## Crystals that contain phosphorus: calculated minimum direct gaps

We calculate the minimum direct gaps of 9 crystals that contain phosphorus with mBJ, using VASP, and collect the results in the table below. A separate r2SCAN relaxation fixed the crystal structures before this step. The column with the mean atomic mass follows from the formula and does not depend on the calculations.

| crystal | minimum direct gap (eV) | mean atomic mass (u) |
|---|---|---|
| Al8Sb6AsP (Amm2) | 1.4 | 65.77 |
| Sr2ZnP2 (I4/mmm) | 1.8 | 60.51 |
| AgHgPS3 (Cc) | 1.9 | 72.60 |
| AlIn2P3 (P3m1) | 2.1 | 58.26 |
| Zn2SiGeP4 (Pc) | 2.1 | 44.42 |
| Al2AsP (P3m1) | 2.6 | 39.96 |
| Al3As2P (Cmc2_1) | 2.7 | 43.63 |
| Al4AsP3 (R3m) | 3.0 | 34.47 |
| BPO4 (P3_121) | 9.9 | 17.63 |

As the minimum direct gap rises, the mean atomic mass tends to fall. AgHgPS3 does not fit this tendency: its minimum direct gap is larger than that of Al8Sb6AsP (1.9 eV against 1.4 eV), yet its mean atomic mass is higher, 72.60 u against 65.77 u. Of all entries, BPO4 shows the largest minimum direct gap (9.9 eV) and Al8Sb6AsP the smallest (1.4 eV).